### Computed effective hole mass, minimum direct gap and formation energy of crystals of space group Cmm2

Here you find 10 crystals of space group Cmm2. For each of them, the effective hole mass, minimum direct gap and formation energy were calculated with r2SCAN in GPAW 26.7.0, and the table shows the results.

| crystal | hole mass (mₑ) | minimum direct gap (eV) | formation energy (eV/atom) |
|---|---|---|---|
| MgZn3Se2S2 | 0.4 | 2.401 | -1.069 |
| TaCu3Se2S2 | 0.7 | 2.331 | -0.677 |
| SiGeSn2O8 | 1.5 | 2.290 | -2.023 |
| NbCu3Se2S2 | 0.7 | 2.076 | -0.682 |
| Nb2MoO8 | 2.3 | 2.010 | -2.599 |
| Ta2MoO8 | 2.4 | 1.857 | -2.688 |
| Zn3SnSe2S2 | 0.7 | 1.833 | -0.665 |
| NbCu3Te2S2 | 0.5 | 1.626 | -0.560 |
| V2MoO8 | 1.9 | 1.586 | -2.268 |
| Hf2TaIrO8 | 1.9 | 1.330 | -2.878 |

In most cases, the crystals whose formation energy is higher are those whose effective hole mass is smaller. Not every pair fits. Take Zn3SnSe2S2 (formation energy -0.665 eV/atom, effective hole mass 0.7 mₑ) and MgZn3Se2S2 (formation energy -1.069 eV/atom, effective hole mass 0.4 mₑ): Zn3SnSe2S2 has the higher formation energy, yet its effective hole mass is larger.